Each of the 7 crystals that contain lithium in the table was calculated with r2SCAN using the unnamed code, and the columns give their minimum direct gap and effective electron mass. The atomic positions and cell shapes had already been relaxed with PBE before the present calculations.

```
crystal     structure  minimum direct gap (eV)  electron mass (mₑ)
K5LiS6           Amm2                     2.04               0.557
Rb5LiS6          Amm2                     1.81               0.738
Cs5LiS6          Amm2                     1.70               0.906
LiAuO            Fddd                     0.95               1.232
Li2ZnSeO       P4/mmm                     0.90               0.210
Li6WSiO8        P-42m                     0.73               2.462
Li4CuAgAs2        R3m                     0.31               0.044
```

Of the crystals listed, K5LiS6 has the largest minimum direct gap, 2.04 eV, and Li4CuAgAs2 the smallest, 0.31 eV. No clear trend links the effective electron mass to the minimum direct gap among the entries listed. Only one element differs between the members of the series K5LiS6 2.04 eV, Rb5LiS6 1.81 eV, Cs5LiS6 1.70 eV, moving down a group, and the minimum direct gap decreases throughout. Among the entries, 3 crystals contain sulfur. Their minimum direct gap averages 1.85 eV, while the others average 0.72 eV.